Table of gap between filled and empty levels and defect formation energy: point defects in crystals that contain hafnium

Each row below is one of 16 point defects in crystals that contain hafnium, with its gap between filled and empty levels and defect formation energy as calculated by SIESTA 5.4.2 using PBEsol.

| crystal | crystal structure | defect | gap between filled and empty levels (eV) | defect formation energy (eV) |
|---|---|---|---|---|
| HfSiO4 | I4_1/a | Hf-on-Si antisite, cell of 24 atoms | 4.612 | -1.309 |
| HfC | zinc blende | Cu interstitial, cell of 33 atoms | 0.000 | -0.680 |
| ZrHfO4 | P2_1/m | Zr-on-Hf antisite, cell of 24 atoms | 4.101 | 0.229 |
| Hf2Te3S3 | – | Te-on-S antisite (site 1 of 3), sheet, cell of 32 atoms | 0.000 | 0.711 |
| HfWTe3S | – | Te-on-S antisite, sheet, cell of 36 atoms | 0.000 | 1.612 |
| HfZn4SiO8 | I-4 | Zn interstitial, cell of 29 atoms | 1.193 | 2.649 |
| SrHfSb2Te2 | Pmm2 | Hf vacancy, −0.75% biaxial strain in the (100) plane, cell of 23 atoms | 0.000 | 2.829 |
| HfPtSi | Pnma | Si vacancy, cell of 23 atoms | 0.000 | 3.095 |
| Hf3GeO8 | P-4m2 | Ge-on-Hf antisite (site 1 of 2), cell of 24 atoms | 4.708 | 5.535 |
| Hf2SiGeO8 | I-4 | Si-on-Hf antisite (site 1 of 2), cell of 24 atoms | 2.500 | 5.744 |
| ZrHfSi2O8 | I-4m2 | O vacancy (site 2 of 2), cell of 35 atoms | 2.546 | 5.815 |
| Hf2SiSnO8 | I-4m2 | Sn-on-Hf antisite (8-fold site), cell of 24 atoms | 2.372 | 6.923 |
| Ca6HfO8 | Fm-3m | Ca vacancy, cell of 29 atoms | 0.000 | 9.155 |
| HfSnO4 | Cm | Sn vacancy (site 2 of 2), cell of 35 atoms | 0.113 | 11.274 |
| HfO2 | P4_2/nmc | Hf vacancy, cell of 23 atoms | 0.138 | 16.724 |
| Zr3HfO8 | I-42m | Zr vacancy (site 1 of 2), cell of 23 atoms | 0.000 | 16.981 |

If you split the table, the 11 crystals that contain oxygen come to a mean gap between filled and empty levels of 2.026 eV, compared with 0.000 eV for the rest. For these crystals, gap between filled and empty levels and defect formation energy vary largely independently of each other.

All defects here carry no charge. Their energies refer to atoms exchanged with the pure elements.